# Formation energy and mean nearest-neighbour distance for crystals that contain carbon

The following table contains calculated formation energy and mean nearest-neighbour distance for 11 crystals that contain carbon. All calculations used PET-OMAD-S and were run in UPET.

```
crystal    structure  formation energy (eV/atom)  mean nearest-neighbour distance (Å)
TiMoSnC         Pmm2                       0.755                               2.1858
CaMg3C8         Immm                       0.419                               1.5844
Si3GeSnC3         Pm                       0.273                               1.9765
TaWC2            P-6                      −0.028                               2.1121
W2C             Pbcn                      −0.070                               2.1040
ZrTaC2           R3m                      −0.179                               2.0776
Nb4V2C3        P-3m1                      −0.498                               2.1148
YTaC2           R-3m                      −0.574                               2.2931
Zr2SiC          R-3m                      −0.819                               2.4237
HfTa2C3         P2/m                      −0.834                               2.2323
HfTiC2          R-3m                      −0.928                               2.2114
```

Crystals with a higher formation energy generally have a smaller mean nearest-neighbour distance, although the trend is not without exceptions. TiMoSnC and ZrTaC2 provide a counterexample. The formation energy of TiMoSnC is higher (0.755 eV/atom against −0.179 eV/atom), but the mean nearest-neighbour distance of TiMoSnC is larger (2.1858 Å against 2.0776 Å). Across the table, the formation energy is highest for TiMoSnC (0.755 eV/atom) and lowest for HfTiC2 (−0.928 eV/atom).